**Crystals that contain gallium: band gaps**

Below are 12 crystals that contain gallium. Their band gaps come from calculations with rev-vdW-DF2 in VASP 6.6.1. Before these calculations, the structures had been relaxed with a different method, PBEsol. Unlike the other columns, the mean atomic mass is not calculated. It is taken from the formula.

| crystal | mean atomic mass (u) | band gap (eV) |
|---|---|---|
| Ga2S3 (Cc) | 47.1 | 1.78 |
| Y2Ga3InN6 (P31m) | 48.8 | 0.97 |
| Ga2CS (R3m) | 45.9 | 0.86 |
| AlGa2As3 (Imm2) | 65.2 | 0.79 |
| Sc2GaN3 (P-3m1) | 33.6 | 0.77 |
| Y2ScGaN4 (Cm) | 43.6 | 0.76 |
| Ga3AlAs4 (I-42m) | 67.0 | 0.66 |
| SrGa2CdPd (P4/nmm) | 89.2 | 0.00 |
| Zn3Ga2Ag3 (P-6m2) | 82.4 | 0.00 |
| NaGa2CdPd (P4/nmm) | 76.3 | 0.00 |
| Ga6Se7 (P2_1/m) | 74.7 | 0.00 |
| Li3Ga2Ag3 (P-6m2) | 60.5 | 0.00 |

In most cases, a higher mean atomic mass goes with a smaller band gap. There may be exceptions. An exception is Ga2S3. Its mean atomic mass is higher than that of Sc2GaN3, at 47.1 u against 33.6 u. Its band gap is larger, though, at 1.78 eV against 0.77 eV. Y2Ga3InN6 and Y2ScGaN4 are also an exception. Y2Ga3InN6 has the higher mean atomic mass (48.8 u against 43.6 u), but its band gap is larger (0.97 eV against 0.76 eV).